We look at 7 crystals that contain aluminium in this table. The density and volume per atom were calculated with rev-vdW-DF2, using VASP. The mean atomic mass is listed for comparison. It is worked out from the formula alone.

```
crystal    structure  density (g/cm³)  volume per atom (Å³)  mean atomic mass (u)
AlB2PN2         P3m1            3.228                 9.224                 17.93
YAlB2N4         P3m1            4.284                 9.377                 24.19
TiAl3         I4/mmm            3.390                15.776                 32.20
Ta3NbAl12      Im-3m            6.282                15.853                 59.97
AlInBrN          R3m            4.608                21.236                 58.93
Al2SbAs       P4/mmm            4.880                21.321                 62.66
AlSb2PTe5       P3m1            6.017                28.807                104.39
```

In most cases a larger volume per atom goes with a higher mean atomic mass. The tendency does not always hold. For AlInBrN the volume per atom is 21.236 Å³, for Ta3NbAl12 it is 15.853 Å³. The mean atomic mass of AlInBrN is 58.93 u, which is lower than the 59.97 u of Ta3NbAl12. The largest volume per atom belongs to AlSb2PTe5 (28.807 Å³). The smallest volume per atom belongs to AlB2PN2 (9.224 Å³). The 3 crystals that contain nitrogen have a mean volume per atom of 13.279 Å³. For the others the mean is 20.439 Å³.